Listed below are 16 films with (001) faces with their density of states near the Fermi level and work function, each worked out in SIESTA with revPBE. Before these calculations, all structures were relaxed with PBE.

<table>
<tr><th>crystal</th><th>crystal structure</th><th>film</th><th>DOS within 0.2 eV of the Fermi level (states/eV per atom)</th><th>work function (eV)</th></tr>
<tr><td>HfN(001)</td><td>rock salt</td><td>13.6 Å</td><td>0.26</td><td>1.833</td></tr>
<tr><td>ZrNi(001)</td><td>Cmcm</td><td>8.1 Å</td><td>0.94</td><td>3.146</td></tr>
<tr><td>Fe4Ni(001)</td><td>I4/mmm</td><td>21.3 Å</td><td>0.94</td><td>3.220</td></tr>
<tr><td>TiVSi4(001)</td><td>P2/c</td><td>4.1 Å</td><td>0.70</td><td>3.578</td></tr>
<tr><td>Mo2C(001)</td><td>Pbcn</td><td>5.2 Å</td><td>0.68</td><td>3.723</td></tr>
<tr><td>TaNbWSi6(001)</td><td>–</td><td>13 Å, Nb at the surface</td><td>0.53</td><td>3.732</td></tr>
<tr><td>LuBi(001)</td><td>rock salt</td><td>12.4 Å</td><td>0.13</td><td>3.761</td></tr>
<tr><td>Co(001)</td><td>fcc</td><td>3.5 Å</td><td>1.15</td><td>3.976</td></tr>
<tr><td>Mn2AlSb(001)</td><td>P2_1</td><td>4.9 Å</td><td>0.63</td><td>4.037</td></tr>
<tr><td>Mn3CrB4(001)</td><td>–</td><td>8 Å, Cr at the surface</td><td>0.67</td><td>4.181</td></tr>
<tr><td>HfNi4As2(001)</td><td>P4_2/mnm</td><td>5.6 Å</td><td>0.94</td><td>4.195</td></tr>
<tr><td>NiSi(001)</td><td>Pnma</td><td>11.2 Å</td><td>0.41</td><td>4.231</td></tr>
<tr><td>Mn3FeB4(001)</td><td>–</td><td>8 Å, Fe at the surface</td><td>0.62</td><td>4.438</td></tr>
<tr><td>MnB(001)</td><td>–</td><td>8 Å, Mn at the surface</td><td>0.68</td><td>4.457</td></tr>
<tr><td>VO2(001)</td><td>C2/m</td><td>18.5 Å</td><td>0.42</td><td>4.491</td></tr>
<tr><td>CoNiSi2(001)</td><td>P2_1</td><td>4.5 Å</td><td>0.57</td><td>4.497</td></tr>
</table>

Of all the crystals in the table, Co(001) has the highest density of states near the Fermi level at 1.15 states/eV per atom, while LuBi(001) has the lowest density of states near the Fermi level at 0.13 states/eV per atom. For these crystals, the density of states near the Fermi level and the work function appear to vary independently of each other.